**The lattice parameter a and band gap of crystals with the rutile structure that contain oxygen**

In the table below are the lattice parameter a and band gap of 7 crystals with the rutile structure that contain oxygen. These values were not taken from elsewhere but calculated by us with r2SCAN+rVV10 in VASP. Unlike the other columns, the mean atomic mass was not calculated but taken from the formula of each crystal.

```
crystal  a (Å)  band gap (eV)  mean atomic mass (u)
SiO2      4.17           6.52                 20.03
PbO2      4.99           0.00                 79.73
VO2       4.53           0.00                 27.65
NiO2      4.26           0.00                 30.23
HfO2      4.81           4.52                 70.16
ZrO2      4.86           4.10                 41.07
SnO2      4.75           1.77                 50.24
```

There is a general tendency for the lattice parameter a to be larger where the mean atomic mass is higher, even if not every crystal follows it. The comparison between NiO2 and VO2 runs the other way. Although the mean atomic mass of NiO2 is higher, at 30.23 u against 27.65 u, its lattice parameter a is smaller, at 4.26 Å against 4.53 Å. Among these crystals, PbO2 has the largest lattice parameter a, at 4.99 Å, while SiO2 has the smallest, at 4.17 Å.